For 17 crystals of space group I4_1/amd, we report the formation energies as obtained from calculations with LDA, run in GPAW. The mean atomic mass listed here follows from the formula and is therefore independent of the calculations.

| crystal | mean atomic mass (u) | formation energy (eV/atom) |
|---|---|---|
| ZrO2 | 41.07 | -3.81 |
| LuNbO4 | 55.31 | -3.39 |
| YVO4 | 33.97 | -3.38 |
| LaVO4 | 42.31 | -3.34 |
| SiO2 | 20.03 | -2.98 |
| SnO2 | 50.24 | -1.95 |
| GeO2 | 34.88 | -1.95 |
| ScInN2 | 46.95 | -1.10 |
| HfNbC2 | 73.85 | -0.85 |
| NaBiS2 | 74.02 | -0.84 |
| NaBiSe2 | 97.48 | -0.70 |
| In2S3 | 65.16 | -0.68 |
| Mo2N | 68.64 | -0.59 |
| W2N | 127.23 | -0.40 |
| NbMo | 94.43 | -0.09 |
| SiGe2 | 57.78 | 0.01 |
| Si2Sn | 58.29 | 0.21 |

The formation energy is highest for Si2Sn, with 0.21 eV/atom, and lowest for ZrO2, with -3.81 eV/atom. Looking at the mean atomic mass and the formation energy side by side, the two tend to increase together: a higher mean atomic mass mostly comes with a higher formation energy. An example that runs the other way is NaBiSe2, whose mean atomic mass of 97.48 u is higher than the 58.29 u of Si2Sn, while its formation energy, -0.70 eV/atom, is lower than the 0.21 eV/atom found for Si2Sn. Another case of this kind involves NaBiS2 and SiGe2. With 74.02 u, the mean atomic mass of NaBiS2 is higher than the 57.78 u found for SiGe2, and yet the formation energy of NaBiS2 (-0.84 eV/atom) is lower than that of SiGe2 (0.01 eV/atom).